Computed minimum direct gaps for a set of crystals of space group R3m

For 6 crystals of space group R3m, the minimum direct gaps were calculated with LAK, using VASP 6.6.1. The results are gathered in the table below. These calculations start from structures that had been relaxed with r2SCAN+rVV10, not with the method used for the values themselves. We should keep in mind that the mean atomic mass is taken from the formula. It is not a calculated result.

```
crystal	minimum direct gap (eV)	mean atomic mass (u)
GeSb2Te4	0.262	118.1
SnSb2Te2Se2	0.280	110.8
GeSb2Se4	0.312	90.3
GeSb2S4	0.420	63.5
Zn3GeO4	1.248	41.6
CdPbSeS	2.025	107.7
```

Among the crystals in the table, CdPbSeS has the largest minimum direct gap (2.025 eV), and GeSb2Te4 has the smallest minimum direct gap (0.262 eV). If we compare the mean atomic mass with the minimum direct gap, we see a general tendency for a higher mean atomic mass to come with a smaller minimum direct gap. An exception is CdPbSeS. Its mean atomic mass (107.7 u) is higher than that of GeSb2S4 (63.5 u), while its minimum direct gap (2.025 eV) is larger than that of GeSb2S4 (0.420 eV). The series GeSb2S4 0.420 eV, GeSb2Se4 0.312 eV, GeSb2Te4 0.262 eV differs in a single element, taken further down the same group each time. Along it the minimum direct gap drops at every step.